**The minimum direct gap and effective electron mass of crystals of two elements**

For 9 crystals of two elements I calculated the minimum direct gap and effective electron mass with optB88-vdW, running the calculations in CP2K 2026.2. The results are in the table that follows. Unlike the other columns, the mean atomic mass follows from the formula alone.

| crystal | structure | mean atomic mass (u) | minimum direct gap (eV) | electron mass (mₑ) |
|---|---|---|---|---|
| ScN | P6_3/mmc | 29 | 1.182 | 0.4 |
| CsI | CsCl type | 130 | 3.836 | 0.3 |
| BaH2 | Pnma | 46 | 3.515 | 0.6 |
| CaC2 | I4/mmm | 21 | 2.532 | 0.4 |
| TiO2 | P6_222 | 27 | 3.442 | 1.2 |
| WSe3 | P4/ncc | 105 | 0.512 | 0.4 |
| CaH2 | Pnma | 14 | 3.875 | 0.8 |
| HfCl4 | P2/c | 64 | 3.876 | 2.4 |
| CsBr | CsCl type | 106 | 4.415 | 0.3 |

As far as this table goes, the minimum direct gap does not follow the mean atomic mass in any recognisable way.